The table lists the volume per atom, band gap and formation energy of 9 crystals of space group Cm, calculated with PBEsol in the unnamed plane-wave code.

| crystal | volume per atom (Å³) | band gap (eV) | formation energy (eV/atom) |
|---|---|---|---|
| Mg2Al3GaO8 | 9.68 | 3.915 | −2.779 |
| Mg2AlGa3O8 | 10.09 | 2.805 | −2.399 |
| Li3Al2GaO6 | 10.31 | 1.518 | −2.294 |
| Pb4TeSO10 | 16.60 | 1.436 | −1.229 |
| Sr2Mg3CdBi2Sb2 | 30.42 | 0.621 | −0.629 |
| GaIn2AsP2 | 24.36 | 0.377 | −0.246 |
| In6Sb3As2P | 30.80 | 0.000 | −0.106 |
| In6Bi2Sb3P | 33.97 | 0.000 | −0.020 |
| AlSb | 24.35 | 0.000 | 0.136 |

Crystals with a larger band gap tend to have a smaller volume per atom. Sr2Mg3CdBi2Sb2 and AlSb depart from this tendency. Sr2Mg3CdBi2Sb2 has the larger band gap (0.621 eV against 0.000 eV), yet its volume per atom (30.42 Å³) is larger than that of AlSb (24.35 Å³). Among the entries, the largest volume per atom belongs to In6Bi2Sb3P, at 33.97 Å³, and the smallest to Mg2Al3GaO8, at 9.68 Å³. Band gaps from PBEsol are as a rule smaller than the measured values.